Crystals of space group Pmm2: volume per atom and formation energy

The table below lists volume per atom and formation energy for 8 crystals of space group Pmm2. These are calculated values, obtained with PBE using VASP 6.6.1. Keep in mind that the average atomic mass is simply worked out from the formula and involves no calculation of the crystal.

\begin{tabular}{lrrr}
\hline
crystal & mean atomic mass (u) & volume per atom (Å³) & formation energy (eV/atom) \\
\hline
Dy6Co3Sn14 & 122.3 & 23.96 & -0.45 \\
ZrHf2Ti4NbSi8 & 59.8 & 15.97 & -0.47 \\
Pd12Sn3Sb & 109.7 & 16.48 & -0.45 \\
Ba2ZrTiSe6 & 88.8 & 28.08 & -1.50 \\
Ti2BrN & 47.4 & 14.30 & -0.85 \\
Zn6Co2Ir9B5 & 104.3 & 12.40 & -0.21 \\
Co4Ni3Cu5 & 60.8 & 11.34 & 0.08 \\
ZrHfTi3W3Si8 & 74.3 & 15.72 & -0.31 \\
\hline
\end{tabular}

If you compare formation energies and volumes per atom, the crystals with the higher formation energies mostly have the smaller volumes per atom. The trend does not hold everywhere. Dy6Co3Sn14 has a higher formation energy than Ti2BrN (-0.45 eV/atom vs. -0.85 eV/atom), and still its volume per atom (23.96 Å³) is larger than that of Ti2BrN (14.30 Å³). Looking at the volume per atom, the range runs from 11.34 Å³ for Co4Ni3Cu5 up to 28.08 Å³ for Ba2ZrTiSe6.